## A table of elastic constant C11, shear modulus and elastic constant C44 for crystals of two elements

We calculated the elastic constant C11, shear modulus and elastic constant C44 for 18 crystals of two elements, using HSE06 in the unnamed plane-wave code, and collected the results in the table that follows.

\begin{tabular}{lrrrr}
\hline
crystal & structure & C11 (GPa) & shear modulus (GPa) & C44 (GPa) \\
\hline
Na3P & ReO3 type & 42.1 & 7 & 2.7 \\
SiO2 & I-42d & 94.5 & 32 & 24.0 \\
MgTe & R3m & 56.3 & 13 & 11.6 \\
Pt4Mo & I4/m & 432.8 & 117 & 150.7 \\
TiO2 & rutile & 302.4 & 127 & 132.5 \\
AlCu2 & I4/mmm & 143.0 & 44 & 97.5 \\
La2Se3 & P-3m1 & 80.5 & 16 & 32.3 \\
MgSe & rock salt & 125.2 & 45 & 46.4 \\
RuSn2 & I4/mcm & 243.4 & 75 & 73.0 \\
TaB & rock salt & 598.8 & 173 & 136.6 \\
Cu2Mo & P6/mmm & 313.4 & 84 & 57.7 \\
WGe2 & I4/mmm & 383.7 & 170 & 181.2 \\
V2In & I4/mmm & 265.6 & 96 & 114.9 \\
BaO & NiAs type & 115.5 & 29 & 21.9 \\
Al3Co2 & P-3m1 & 270.6 & 84 & 75.3 \\
NbMo3 & Fm-3m & 490.1 & 115 & 88.2 \\
GeO2 & I-42d & 66.0 & 20 & 20.3 \\
NiSi2 & fluorite & 195.5 & 53 & 83.9 \\
\hline
\end{tabular}

There is a tendency here: where the shear modulus is higher, the elastic constant C11 is usually higher too. An exception is TiO2: its shear modulus is higher than that of NbMo3 (127 GPa against 115 GPa), yet its elastic constant C11 is lower (302.4 GPa against 490.1 GPa). If you run down the column, TaB has the highest shear modulus at 173 GPa, and Na3P has the lowest at 7 GPa.